We calculated the volume per atom and formation energy of 8 crystals that contain vanadium with PET-OMat-S, using UPET, and collect the results here. The column with the mean atomic mass needs no calculation, since it follows from the formula.

| crystal | structure | volume per atom (Å³) | formation energy (eV/atom) | mean atomic mass (u) |
|---|---|---|---|---|
| TaNbV | Imma | 17.04 | 0.03 | 108.27 |
| TiV2 | cubic Laves | 15.00 | 0.07 | 49.92 |
| V3Pt2Re3 | P-6m2 | 14.59 | −0.24 | 137.70 |
| VCo2Pb | Heusler | 14.43 | 0.29 | 94.00 |
| VN | wurtzite | 10.94 | −0.85 | 32.47 |
| TiVN2 | P-3m1 | 9.20 | −1.40 | 31.71 |
| VSi2 | P6_222 | 12.81 | −0.48 | 35.70 |
| NbVW2Si4Ge4 | Pmmm | 14.65 | −0.20 | 76.20 |

There is a tendency for the formation energy and the volume per atom to rise together, so a higher formation energy usually comes with a larger volume per atom. The trend does not hold for VCo2Pb and TaNbV. With 0.29 eV/atom against 0.03 eV/atom, VCo2Pb has the higher formation energy, and still its volume per atom, at 14.43 Å³, is smaller than that of TaNbV, at 17.04 Å³. The volume per atom spans from 9.20 Å³ for TiVN2 to 17.04 Å³ for TaNbV.